Below are 10 crystals that contain tin with their band gaps, as calculated in Quantum ESPRESSO with PBE. The structures used here come from an earlier relaxation with rev-vdW-DF2. The mean atomic mass is not a calculated result. It follows directly from the formula.

```
crystal       structure  mean atomic mass (u)  band gap (eV)
MgSnO2             P4mm                  43.8          1.808
VSn2SbO6           Amm2                  50.6          1.171
NbSn2SbO6          Amm2                  54.8          1.247
ZnSnS2            P-6m2                  62.1          0.519
TaSn2SbO6          Amm2                  63.6          1.265
TaSn2S6           P-3m1                  67.9          0.000
TaSn2BiO6          Pmm2                  72.3          1.637
SnS              P6_3mc                  75.4          0.000
SiSnPbC            Pmm2                  91.5          0.000
Mo2Sn2Te5Se3       P3m1                 108.7          0.000
```

- Down the group, the band gap climbs step by step: VSn2SbO6 1.171 eV, NbSn2SbO6 1.247 eV, TaSn2SbO6 1.265 eV.
- On the whole, the mean atomic mass and the band gap move in opposite directions: a higher mean atomic mass tends to come with a smaller band gap.
- The trend breaks for TaSn2BiO6 and VSn2SbO6. TaSn2BiO6 has a mean atomic mass of 72.3 u and VSn2SbO6 one of 50.6 u, yet the band gap is 1.637 eV for TaSn2BiO6 and 1.171 eV for VSn2SbO6, so larger for TaSn2BiO6.
- Looking at the 5 crystals that contain oxygen, their band gap averages 1.426 eV. The other crystals average 0.104 eV.

The band gaps from PBE typically fall short of the measured ones. Calculations like these don't tell us whether all of these crystals can actually be made, and some of them exist only on paper.